Listed here are 7 crystals of space group P-6m2 together with their Poisson's ratio, maximum zone-centre phonon frequency without LO shift, elastic constant C13 and formation energy, which were computed with PBEsol using VASP.

```
crystal    Poisson's ratio  max. phonon at Γ, no LO shift (cm⁻¹)  C13 (GPa)  formation energy (eV/atom)
KSr2AsBr2           0.2717                                   187       11.2                     −1.6166
BaCuAs              0.2408                                   192       28.6                     −0.7744
BaLiBi              0.2191                                   334       11.0                     −0.8115
CsZnP               0.2323                                   314        9.8                     −0.4117
K2ZnCdP2            0.2321                                   333       11.0                     −0.3586
Zr2TaNbN4           0.2610                                   661      168.1                     −1.6102
Zr4AlSiN2           0.2499                                   533      118.7                     −1.2697
```

In general, a higher Poisson's ratio goes along with a lower formation energy in this set. This is not without exceptions. CsZnP, whose Poisson's ratio of 0.2323 is higher than that of BaLiBi (0.2191), has a formation energy of −0.4117 eV/atom, which is higher than the −0.8115 eV/atom of BaLiBi. The Poisson's ratio ranges from 0.2191 for BaLiBi up to 0.2717 for KSr2AsBr2.